**Calculated distance to the site's neighbours and change in volume per atom for a set of point defects in crystals that contain titanium**

The following table summarizes calculated distance to the site's neighbours and change in volume per atom for 8 point defects in crystals that contain titanium. The calculations employed PBEsol as implemented in the unnamed code.

```
crystal	crystal structure	defect	mean distance to neighbours (Å)	change in volume (%)
TiO2	P4_2/mnm	Y-doped, cell of 24 atoms	2.20	6.090
TiN	rock salt	La-doped, cell of 54 atoms	2.32	3.315
Ti3Al	P6_3/mmc	Sc-doped, cell of 24 atoms	2.89	1.443
TiSi2	Cmcm	Nb-doped, cell of 30 atoms	2.68	0.525
Ti	hcp	Mg-doped, cell of 36 atoms	2.90	0.462
SrTiO3	cubic perovskite	12.5% Ce	2.69	-0.101
TiAl3	I4/mmm	V-doped, cell of 36 atoms	2.78	-0.846
TiAlMo2C2	P6_3/mmc	25% V	2.01	-1.529
```

Of all entries, Mg-doped Ti shows the largest distance to the site's neighbours, 2.90 Å, whereas the distance to the site's neighbours of TiAlMo2C2 with 25% V, 2.01 Å, is the smallest. The change in volume per atom and the distance to the site's neighbours do not appear to be correlated in any systematic way for these crystals.